Crystals that contain tantalum: volume per atom and density

So far, 12 crystals that contain tantalum have been calculated with SCAN in VASP, and their volume per atom and density are listed in the table.

```
crystal	structure	volume per atom (Å³)	density (g/cm³)
TaW	Cmmm	16.4	18.5
TaW	Cmme	16.4	18.5
HfTa	P4/mmm	19.4	15.4
TaN	P-62m	11.3	14.4
TaC	P6_3/mmc	12.9	12.4
TaAg3	P4/mmm	17.3	12.1
Ta4NbVN6	P3	11.0	12.0
TaAlRu	Amm2	15.1	11.3
TaP	P-62m	17.6	10.0
TaMoO4	P2_1/c	11.3	8.3
TaNbO4	P2_1/c	11.9	7.9
TaNbTe8	P422	29.7	7.2
```

Across these crystals, density does not follow volume per atom in any obvious way. To obtain the density, the mean atomic mass in u is divided by the volume per atom in Å³, and the result is multiplied by 1.6605 to give g/cm³. Among these crystals, TaNbTe8 has the largest volume per atom (29.7 Å³) and Ta4NbVN6 the smallest (11.0 Å³).